## Crystals of three elements and their entropy at 298 K and transverse speed of sound

Here we have 10 crystals of three elements, and for each of them the entropy at 298 K and transverse speed of sound as calculated with PBEsol. The calculations were run in VASP.

| crystal | entropy at 298 K (J/(K·mol of atoms)) | transverse speed of sound (km/s) |
|---|---|---|
| Sc4SN3 (Pm-3m) | 19.48 | 5.580 |
| ScAlN2 (P3m1) | 14.07 | 4.355 |
| LiCoO2 (R-3m) | 13.17 | 4.230 |
| Hf3TiC4 (Pm-3m) | 18.03 | 4.084 |
| ZrHf3N4 (Pm-3m) | 21.27 | 3.712 |
| ScAl2Ni3 (P-3m1) | 28.41 | 3.316 |
| InAsO4 (I4_1/a) | 18.50 | 2.824 |
| YGaN2 (P3m1) | 21.49 | 2.650 |
| PbTiO3 (P4mm) | 24.83 | 2.418 |
| BaCd2As2 (P-3m1) | 42.85 | 2.120 |

There is an inverse tendency here: a higher entropy at 298 K usually comes with a lower transverse speed of sound. The tendency does not always hold. For Sc4SN3 the entropy at 298 K is 19.48 J/(K·mol of atoms), for LiCoO2 it is 13.17 J/(K·mol of atoms). The transverse speed of sound of Sc4SN3 is 5.580 km/s, which is higher than the 4.230 km/s of LiCoO2. Likewise, when we compare ZrHf3N4 with InAsO4, ZrHf3N4 has the higher entropy at 298 K of the two, at 21.27 J/(K·mol of atoms) versus 18.50 J/(K·mol of atoms), whereas its transverse speed of sound, 3.712 km/s, is higher than that of InAsO4, which is 2.824 km/s. Of all the crystals listed, BaCd2As2 has the highest entropy at 298 K (42.85 J/(K·mol of atoms)) and LiCoO2 the lowest (13.17 J/(K·mol of atoms)).